This table brings together 11 films with (100) faces that contain cobalt and their mean nearest-neighbour distance and surface energy. The numbers come from SevenNet-0 calculations run in SevenNet 0.13.0.

```
crystal	crystal structure	film	mean nearest-neighbour distance (Å)	surface energy (J/m²)
HfCoNiSi2(100)	I-4m2	3.7 Å	2.3587	2.00
FeCo(100)	Cmmm	8.3 Å	2.4482	2.70
CoGe(100)	C2/m	17.1 Å	2.3856	1.53
Al8Co3(100)	C2/m	4.0 Å	2.3847	1.24
ZrCoBC(100)	P4/nmm	10.1 Å	1.8406	2.22
AlCo2Ni(100)	I4/mmm	5.3 Å	2.4484	2.14
CoPdSi2(100)	P2_1	4.6 Å	2.3679	0.78
Co3Pd(100)	Imm2	5.1 Å	2.3950	2.25
Co6Ru(100)	C2/m	3.9 Å	2.3316	2.66
TiCoNiSi2(100)	I-4m2	7.1 Å	2.2853	1.75
CoNiSiGe(100)	P2_1	13.7 Å	2.3321	0.93
```

For these crystals, the surface energy and the mean nearest-neighbour distance appear to vary independently of each other. If we split the table, the 4 crystals that contain silicon come to a mean surface energy of 1.36 J/m², against 2.11 J/m² for all others.